Calculations with PBEsol in GPAW 26.7.0 gave the maximum gap near the Fermi level and defect formation energy listed here for 17 point defects in crystals that contain calcium.

```
crystal     crystal structure                                                                         defect  max. gap near the Fermi level (eV)  defect formation energy (eV)
CaTiO3       cubic perovskite                                            Ti-on-Ca antisite, cell of 40 atoms                               1.764                           4.6
CaSe                rock salt                                                   Ca vacancy, cell of 31 atoms                               2.042                           2.6
CaF2                 fluorite                                                   Ca vacancy, cell of 47 atoms                               7.202                           2.1
Ca4Te3Se                Pm-3m                                    Ca vacancy (next to 6 Te), cell of 31 atoms                               1.569                           5.4
Na3CaLuSe4              P-43m                                            Na-on-Ca antisite, cell of 36 atoms                               2.302                           2.0
CaTi2PbO6                Pmm2                                      O vacancy (site 1 of 4), cell of 29 atoms                               2.394                           5.5
CaH12Br2O6               P321                                              Br interstitial, cell of 43 atoms                               2.982                           1.2
CaMg5Te6                   Cm                                     Te vacancy (site 2 of 6), cell of 23 atoms                               0.911                           3.3
CaSbAsO6                 P312                                              Ca interstitial, cell of 28 atoms                               1.733                          −0.8
SrCaF4                   R-3m                                     F vacancy (10-fold site), cell of 23 atoms                               5.436                           6.5
Sr4CaCl10                Immm                              Ca-on-Sr antisite (site 2 of 2), cell of 30 atoms                               5.107                           0.5
Rb2CaZnF6              P4/mmm                                                   Rb vacancy, cell of 29 atoms                               5.046                           5.9
Ca2IN                    R-3m                                                   Ca vacancy, cell of 27 atoms                               2.284                           5.1
BaCaW2O8                  I-4                                      O vacancy (site 1 of 2), cell of 23 atoms                               2.450                           5.5
Sr3CaHF7                 Amm2                                              Ca interstitial, cell of 25 atoms                               4.173                           3.6
CaGa2S4                  Cccm                                            Ga-on-Ca antisite, cell of 28 atoms                               1.881                           4.9
CaMgTe2                  P3m1  Ca-on-Mg antisite, +1.2% biaxial strain in the (0001) plane, cell of 36 atoms                               2.137                          −1.3
```

Of all entries, the maximum gap near the Fermi level was largest for the Ca vacancy in CaF2 (7.202 eV) and smallest for the Te vacancy in CaMg5Te6 (0.911 eV). The values showed no evident connection between defect formation energy and maximum gap near the Fermi level. All defects were treated as neutral, with energies referred to exchange of atoms with the pure elements.